Maximum gap near the Fermi level and defect formation energy for point defects in crystals that contain silicon: calculated values

The table below gives the maximum gap near the Fermi level and defect formation energy of 13 point defects in crystals that contain silicon, as calculated with PBE in VASP.

\begin{tabular}{lrrrr}
\hline
crystal & crystal structure & defect & max. gap near the Fermi level (eV) & defect formation energy (eV) \\
\hline
SiGeO4 & Pc & O vacancy (site 1 of 4), cell of 23 atoms & 3.93 & 2.869 \\
Si3SnO8 & Immm & Sn-on-Si antisite (4-fold site), cell of 36 atoms & 3.12 & 3.878 \\
ScInSiGeO7 & P1 & O interstitial, cell of 34 atoms & 2.64 & 1.542 \\
Si4GeSnN8 & Pm & Sn-on-Si antisite (site 3 of 4), cell of 28 atoms & 2.52 & 4.028 \\
SiGeS4 & I-4 & Si vacancy, cell of 29 atoms & 1.99 & 3.541 \\
K2BaSi4 & Ima2 & K vacancy (10-fold site), cell of 27 atoms & 1.20 & 1.109 \\
TiSiC2 & R3m & C-on-Si antisite, cell of 28 atoms & 1.11 & 4.349 \\
Mg2TiSiO6 & Cm & O vacancy (next to 1 Si), cell of 29 atoms & 0.95 & 5.737 \\
Si3GeSn2N8 & Pm & N vacancy (site 2 of 8), cell of 27 atoms & 0.91 & 3.239 \\
Si5Ge & P3m1 & Li interstitial, cell of 25 atoms & 0.59 & 0.341 \\
Si4Ge & R-3m & Si-on-Ge antisite, cell of 30 atoms & 0.55 & -0.053 \\
Si2SnC3 & Cm & Sn vacancy (site 2 of 2), cell of 23 atoms & 0.37 & 4.651 \\
VCoSi & half-Heusler & Co-on-V antisite, cell of 24 atoms & 0.21 & 2.275 \\
\hline
\end{tabular}

When the crystals are compared by maximum gap near the Fermi level and by defect formation energy, no clear connection between the two is found. The mean defect formation energy is 3.949 eV among the 4 crystals that contain tin and 2.412 eV among the others. The defect formation energy is highest for the O vacancy in Mg2TiSiO6 (5.737 eV) and lowest for the Si-on-Ge antisite in Si4Ge (−0.053 eV).

The defect energies are for neutral defects, with atoms exchanged with the pure elements.